Crystals that contain phosphorus and their volumes per atom

Below are volumes per atom of 13 crystals that contain phosphorus, calculated with PBEsol using VASP. Mean atomic masses come straight from the formulas, not from the calculations.

\begin{tabular}{lrr}
\hline
crystal & volume per atom (Å³) & mean atomic mass (u) \\
\hline
Al2B2P3N (Fmm2) & 13.396 & 22.81 \\
B6As2PN3 (Cm) & 9.129 & 23.97 \\
ScBP2 (P3m1) & 15.661 & 29.43 \\
Al5AsP4 (R3m) & 20.939 & 33.37 \\
YMg2PC (P4mm) & 17.758 & 36.10 \\
Al2GaAs2P (I-4m2) & 22.000 & 50.75 \\
Al4Ga2As5P (Cm) & 22.413 & 54.41 \\
MgZnPI (Pc) & 27.386 & 61.89 \\
NbP (Pnma) & 15.842 & 61.94 \\
TaNb3AsP3 (Pmm2) & 15.912 & 78.44 \\
Ga3Sb2P (I-4m2) & 25.542 & 80.61 \\
Mg4PbBi2P2 (P4/mmm) & 27.194 & 87.15 \\
Ga2BiP (I-42d) & 25.069 & 94.85 \\
\hline
\end{tabular}

- Of all entries, MgZnPI has the largest volume per atom (27.386 Å³) and B6As2PN3 the smallest (9.129 Å³).
- As a rule, the entries with a higher mean atomic mass are also those with a larger volume per atom.
- Compare NbP with Al5AsP4. NbP has the higher mean atomic mass, 61.94 u against 33.37 u, and still its volume per atom of 15.842 Å³ is smaller than the 20.939 Å³ of Al5AsP4.